## Minimum direct gaps for a set of crystals that contain sulfur

We report the minimum direct gaps of 12 crystals that contain sulfur. The values were obtained from PBEsol+D3 calculations in GPAW 26.7.0. The geometries come from an earlier relaxation with PBE. Unlike the other columns, the mean atomic mass was not calculated but taken from the formula.

| crystal | structure | minimum direct gap (eV) | mean atomic mass (u) |
|---|---|---|---|
| MgS | P6_3mc | 3.2 | 28.2 |
| KS | P-62m | 1.7 | 35.6 |
| Cd2SeSO8 | Pm | 2.3 | 38.7 |
| MgZn3S4 | Pmm2 | 2.1 | 43.6 |
| CaZn3S4 | Amm2 | 1.9 | 45.6 |
| MgZn7S8 | P3m1 | 2.0 | 46.2 |
| MgCdS2 | R3m | 1.7 | 50.2 |
| Zn7HgS8 | P3m1 | 1.4 | 57.2 |
| CuSbSO | R3m | 1.3 | 58.3 |
| BaS2 | Cmmm | 1.5 | 67.2 |
| CdPbS2 | R3m | 1.8 | 95.9 |
| Ag6TeSI2 | C2 | 0.4 | 106.1 |

- The largest minimum direct gap in the table belongs to MgS, at 3.2 eV, and the smallest minimum direct gap to Ag6TeSI2, at 0.4 eV.
- Crystals with a larger minimum direct gap tend to have a lower mean atomic mass.
- The tendency does not hold for MgZn7S8 and KS. Although MgZn7S8 has a larger minimum direct gap, 2.0 eV compared with 1.7 eV, its mean atomic mass of 46.2 u is higher than the 35.6 u of KS.
- Separating the 4 crystals that contain magnesium from the rest gives mean minimum direct gap values of 2.2 eV and 1.5 eV, respectively.

Whether all of these crystals can be made is not settled by such calculations. Some of them exist only on paper.